# Calculation record: bulk modulus, elastic constant C13 and mean nearest-neighbour distance of crystals of space group P4mm

Calculations with SevenNet-0 in SevenNet 0.13.0 gave the bulk modulus, elastic constant C13 and mean nearest-neighbour distance of 7 crystals of space group P4mm, which the table reports.

```json
[
  {"crystal": "MnFeCo2", "bulk modulus (GPa)": 385.47, "C13 (GPa)": 350.10, "mean nearest-neighbour distance (Å)": 2.401},
  {"crystal": "TiNbAl5Cu2Rh5", "bulk modulus (GPa)": 156.95, "C13 (GPa)": 143.42, "mean nearest-neighbour distance (Å)": 2.585},
  {"crystal": "Al5CoNi3Cu", "bulk modulus (GPa)": 147.37, "C13 (GPa)": 134.75, "mean nearest-neighbour distance (Å)": 2.493},
  {"crystal": "Mn2Fe3Ni4Pd", "bulk modulus (GPa)": 133.97, "C13 (GPa)": 126.29, "mean nearest-neighbour distance (Å)": 2.480},
  {"crystal": "EuZrS2F2", "bulk modulus (GPa)": 102.14, "C13 (GPa)": 79.21, "mean nearest-neighbour distance (Å)": 2.510},
  {"crystal": "MnFeNiPd", "bulk modulus (GPa)": 92.06, "C13 (GPa)": 74.55, "mean nearest-neighbour distance (Å)": 2.480},
  {"crystal": "Ca2Al3As3", "bulk modulus (GPa)": 51.16, "C13 (GPa)": 42.49, "mean nearest-neighbour distance (Å)": 2.782}
]
```

Ranking the crystals by elastic constant C13 gives the same sequence as ranking them by bulk modulus, with no exception. MnFeCo2 shows the highest elastic constant C13 in the table, 350.10 GPa. The lowest elastic constant C13, 42.49 GPa, belongs to Ca2Al3As3.